Below are 7 films that contain germanium with their ionisation energy, electron affinity and band gap, as calculated using GPAW with PBEsol+D3(BJ). The crystal structures had been relaxed with r2SCAN before these calculations.

| crystal | crystal structure | film | ionisation energy (eV) | electron affinity (eV) | band gap (eV) |
|---|---|---|---|---|---|
| GeO2(100) | rutile | 8.9 Å | 8.22 | 6.08 | 2.1 |
| Ge2SnN4(010) | P2_1/m | 8.0 Å | 5.79 | 5.54 | 0.3 |
| CdGeAs2(110) | I-42d | 4.2 Å | 5.24 | 4.32 | 0.9 |
| Ge3Sn(11-20) | P3m1 | 8.3 Å, H-capped | 4.60 | 3.50 | 1.1 |
| Ge2Sn(100) | C2/m | 6.3 Å, H-capped | 4.50 | 3.65 | 0.9 |
| GePb2C(11-20) | R3m | 4.0 Å | 4.48 | 3.99 | 0.5 |
| Mg2Ge(111) | antifluorite | 11.0 Å | 3.33 | 2.87 | 0.5 |

As a general tendency, a larger electron affinity goes with a higher ionisation energy in this table. Against the tendency, GePb2C(11-20) shows a larger electron affinity than Ge3Sn(11-20) (3.99 eV vs. 3.50 eV), while its ionisation energy is lower (4.48 eV vs. 4.60 eV). Of all entries, GeO2(100) has the largest electron affinity at 6.08 eV, while Mg2Ge(111) has the smallest at 2.87 eV.